## Calculated mean nearest-neighbour distance and formation energy of crystals that contain ruthenium

This table gives calculated mean nearest-neighbour distance and formation energy for 7 crystals that contain ruthenium. The calculations used r2SCAN+D3(BJ)-ATM and were run in the unnamed plane-wave code. Mean atomic masses were taken from the formulas rather than calculated.

```
crystal	mean nearest-neighbour distance (Å)	mean atomic mass (u)	formation energy (eV/atom)
RuWN2 (P3m1)	2.07	78	0.055
Ru2B3 (P6_3/mmc)	2.05	47	-0.358
LaDyRu6B3C (P-6m2)	2.30	79	-0.366
RuPSe (P2_1/c)	2.39	70	-0.568
Ru3WO8 (Immm)	1.92	51	-1.484
NbIrRu2O8 (Imm2)	1.97	51	-1.569
TiV2RuO8 (Imm2)	1.84	32	-2.425
```

There is a clear tendency here. Where the mean nearest-neighbour distance is larger, the mean atomic mass is usually higher too. Compare Ru2B3 and Ru3WO8. The mean nearest-neighbour distance is 2.05 Å for Ru2B3 and 1.92 Å for Ru3WO8, so Ru2B3 has the larger mean nearest-neighbour distance. Still, its mean atomic mass of 47 u is lower than the 51 u of Ru3WO8. The mean nearest-neighbour distance of RuWN2 (2.07 Å) is close to that of Ru2B3 (2.05 Å). Their mean atomic mass, however, differs clearly, at 78 u against 47 u.